This table lists 16 crystals of space group I4/mmm. For each one it gives the minimum optical phonon frequency, elastic constant C12 and elastic constant C33. All values were calculated with PBEsol in VASP.

| crystal | min. optical phonon at Γ (cm⁻¹) | C12 (GPa) | C33 (GPa) |
|---|---|---|---|
| TaRe2 | 121.6 | 250.3 | 511.81 |
| SrAu2Si2 | 59.3 | 39.6 | 166.56 |
| K2CdCl4 | -28.6 | 9.0 | 43.26 |
| HfNi2Si2 | 139.5 | 128.7 | 297.40 |
| Sb2SeO2 | -50.4 | 94.5 | 134.47 |
| BaFe2As2 | 98.2 | 53.8 | 96.09 |
| BaBe2P2 | 109.8 | 18.4 | 120.78 |
| NbGa3 | 90.2 | 109.4 | 275.46 |
| K3BrCl2 | 39.6 | 17.2 | 40.95 |
| K2SrSb2O7 | 93.8 | 43.5 | 135.58 |
| Cr2Ga | 209.7 | 150.5 | 302.57 |
| ScCu2 | 163.8 | 105.6 | 185.19 |
| CaNi2As2 | 42.5 | 38.3 | 155.98 |
| LaRh2Si2 | 125.5 | 123.8 | 189.39 |
| Ca2Sb | 71.5 | 18.3 | 96.97 |
| InNi3 | 151.1 | 135.2 | 206.88 |

Now compare the elastic constant C12 with the elastic constant C33. A higher elastic constant C12 mostly comes with a higher elastic constant C33. The trend isn't perfect. Compare Sb2SeO2 with SrAu2Si2. Elastic constant C12: 94.5 GPa and 39.6 GPa. Elastic constant C33: 134.47 GPa and 166.56 GPa. So Sb2SeO2 has the higher elastic constant C12, but its elastic constant C33 is lower. Put BaFe2As2 and CaNi2As2 side by side as well. Elastic constant C12: 53.8 GPa for BaFe2As2, 38.3 GPa for CaNi2As2. So BaFe2As2 is the one with the higher elastic constant C12. Elastic constant C33: 96.09 GPa for BaFe2As2, 155.98 GPa for CaNi2As2. Here the elastic constant C33 of BaFe2As2 is the lower one. Let's read the phonon table. Any frequency below zero is an imaginary frequency. When one shows up, this form of the structure is not stable.